## Data set: effective hole mass and band gap of crystals that contain gallium

This data set lists the effective hole mass and band gap of 6 crystals that contain gallium, all calculated with LDA in CP2K. Structural relaxation was done in a separate, earlier step with PBEsol, and the values here were computed on the resulting structures.

```
crystal            hole mass (mₑ)  band gap (eV)
ScGaCu2O4 (P-3m1)             1.3            0.9
Sc4GaInN6 (C2/m)              0.5            0.9
AlGaInN3 (Imm2)               0.5            1.0
GaAlP2 (Pmc2_1)               0.3            1.3
Al7GaP8 (R3m)                 0.4            1.4
Al5GaP6 (Cm)                  0.3            1.5
```

Across the table, crystals with a larger effective hole mass tend to have a smaller band gap, although the trend is not strict. One departure from this trend is Al7GaP8: its effective hole mass of 0.4 mₑ is larger than that of GaAlP2 (0.3 mₑ), yet its band gap, 1.4 eV, is larger than the 1.3 eV of GaAlP2. The 3 crystals that contain phosphorus have a mean band gap of 1.4 eV, compared with 0.9 eV for the rest.